## Density and volume per atom for crystals that contain titanium

The table lists density and volume per atom for 10 crystals that contain titanium, calculated with r2SCAN in VASP 6.6.1.

<table>
<tr><th>crystal</th><th>density (g/cm³)</th><th>volume per atom (Å³)</th></tr>
<tr><td>TiS2 (Fd-3m)</td><td>3.15</td><td>19.7</td></tr>
<tr><td>LuScTi2O7 (C2)</td><td>4.71</td><td>13.7</td></tr>
<tr><td>TiSi2GeO8 (Immm)</td><td>4.77</td><td>8.8</td></tr>
<tr><td>Ti8CN3 (P2/m)</td><td>4.83</td><td>12.5</td></tr>
<tr><td>CsK3Ti2Ag4Te8 (Amm2)</td><td>4.84</td><td>34.3</td></tr>
<tr><td>KTiTlF6 (P3m1)</td><td>4.89</td><td>15.3</td></tr>
<tr><td>BaSrTi2O6 (Cm)</td><td>5.55</td><td>12.5</td></tr>
<tr><td>TiTl2F6 (P-3m1)</td><td>6.57</td><td>16.0</td></tr>
<tr><td>HfTiNi2O6 (R3)</td><td>6.90</td><td>10.6</td></tr>
<tr><td>Ti3Ta3Al2C4 (P-3m1)</td><td>8.43</td><td>12.9</td></tr>
</table>

Sorting by volume per atom gives no clear pattern in density. For each crystal, density is the mean atomic mass divided by the volume per atom. In u and Å³, this ratio multiplied by 1.6605 is in g/cm³. Ti3Ta3Al2C4 has the highest density in the table (8.43 g/cm³), TiS2 the lowest (3.15 g/cm³).